**Computed energy above the bulk, minimum direct gap and effective hole mass across sheets that contain selenium**

For 8 sheets that contain selenium I computed the energy above the bulk, minimum direct gap and effective hole mass with rVV10 in VASP 6.6.1, and the results are collected in the table below.

```json
[
  {"crystal": "PbSeO3", "form": "2 layers", "energy above the bulk (J/m²)": 0.96, "minimum direct gap (eV)": 3.081, "hole mass (mₑ)": 3.342},
  {"crystal": "Al2Se5", "form": "single layer", "energy above the bulk (J/m²)": 0.33, "minimum direct gap (eV)": 1.530, "hole mass (mₑ)": 1.903},
  {"crystal": "Th2SeS5", "form": "single layer", "energy above the bulk (J/m²)": 0.33, "minimum direct gap (eV)": 1.965, "hole mass (mₑ)": 0.736},
  {"crystal": "MoSe2", "form": "single layer", "energy above the bulk (J/m²)": 0.46, "minimum direct gap (eV)": 1.397, "hole mass (mₑ)": 0.668},
  {"crystal": "Ge2SeS", "form": "3 layers", "energy above the bulk (J/m²)": 0.53, "minimum direct gap (eV)": 1.121, "hole mass (mₑ)": 0.583},
  {"crystal": "MgPSe3", "form": "2 layers", "energy above the bulk (J/m²)": 0.34, "minimum direct gap (eV)": 1.911, "hole mass (mₑ)": 0.570},
  {"crystal": "HfIn2Se3", "form": "single layer", "energy above the bulk (J/m²)": 0.52, "minimum direct gap (eV)": 0.626, "hole mass (mₑ)": 0.447},
  {"crystal": "AsSe2", "form": "2 layers", "energy above the bulk (J/m²)": 0.43, "minimum direct gap (eV)": 1.228, "hole mass (mₑ)": 0.314}
]
```

The minimum direct gap spans from 0.626 eV for HfIn2Se3 up to 3.081 eV for PbSeO3. On the whole, a larger effective hole mass goes along with a larger minimum direct gap in this set. This does not hold for MoSe2 and MgPSe3: the effective hole mass of MoSe2 is larger (0.668 mₑ compared with 0.570 mₑ), but its minimum direct gap is smaller, 1.397 eV against 1.911 eV.